Change in volume per atom and distance to the site's neighbours of point defects in crystals that contain tin from calculation

In the following table you will find 12 point defects in crystals that contain tin together with their change in volume per atom and distance to the site's neighbours. All of these numbers were calculated with rVV10 in the unnamed plane-wave code.

| crystal | crystal structure | defect | change in volume (%) | mean distance to neighbours (Å) |
|---|---|---|---|---|
| Ga2SnI6 | R3 | In-doped, cell of 36 atoms | -0.347 | 3.258 |
| Ge2SnPbSe4 | Pm | In-doped, +2.25% biaxial strain in the (001) plane, cell of 32 atoms | 0.156 | 2.907 |
| TiSnSe4 | P3m1 | Al-doped, cell of 24 atoms | -3.286 | 2.602 |
| Ge2Sn2Se3S | Pm | 12.5% Tl | -0.301 | 3.098 |
| SnSb2Te2Se2 | R3m | 25% Pb | 0.345 | 2.895 |
| SnS2 | R-3m | Rh-doped, cell of 36 atoms | -2.819 | 2.426 |
| GeSnO2 | P4/nmm | F-doped, cell of 32 atoms | -0.931 | 2.312 |
| SnPbTeSe | R3m | Cu-doped, cell of 28 atoms | -2.252 | 3.122 |
| SnSe2 | CdI2 type | Ir-doped, cell of 27 atoms | -3.008 | 2.549 |
| GeSn6C5 | P3m1 | B-doped, cell of 36 atoms | 0.317 | 2.256 |
| SnPbSeS | Pmc2_1 | 12.5% Sb | -0.558 | 3.021 |
| SnSb4Se7 | P-3m1 | Bi-doped, cell of 48 atoms | 0.787 | 3.006 |

The largest change in volume per atom in the table belongs to Bi-doped SnSb4Se7, at 0.787 %, and the smallest to Al-doped TiSnSe4, at -3.286 %. If I sort the crystals by distance to the site's neighbours, the changes in volume per atom show no clear pattern along the list. A similar distance to the site's neighbours does not guarantee a similar change in volume per atom. Ge2Sn2Se3S with 12.5% Tl has 3.098 Å and Cu-doped SnPbTeSe has 3.122 Å, but their changes in volume per atom are -0.301 % and -2.252 %.